Mean nearest-neighbour distance and band gap: results for single layers

For 11 single layers, mean nearest-neighbour distance and band gap were calculated with optB88-vdW using CP2K. The results are listed below.

| crystal | mean nearest-neighbour distance (Å) | band gap (eV) |
|---|---|---|
| NbMoSe2S2 | 2.483 | 0.0 |
| Ge2SeS | 2.503 | 1.6 |
| TiSe2 | 2.570 | 0.0 |
| NbPtSnSe6 | 2.599 | 0.0 |
| CdSe | 2.605 | 1.3 |
| HfSnSe4 | 2.711 | 0.0 |
| ZrHfTe2Se2 | 2.762 | 0.0 |
| Bi5SbS9 | 2.779 | 1.0 |
| GeSnBi4Se8 | 2.867 | 0.0 |
| Tl2GePbTe2 | 2.877 | 0.0 |
| Sb2Se3 | 2.880 | 0.6 |

- Values of mean nearest-neighbour distance range from 2.483 Å for NbMoSe2S2 to 2.880 Å for Sb2Se3.
- In this table, mean nearest-neighbour distance and band gap show no clear relation.
- The mean nearest-neighbour distance of NbPtSnSe6 is 2.599 Å, close to 2.605 Å for CdSe. Their band gap values, 0.0 eV and 1.3 eV, are clearly apart.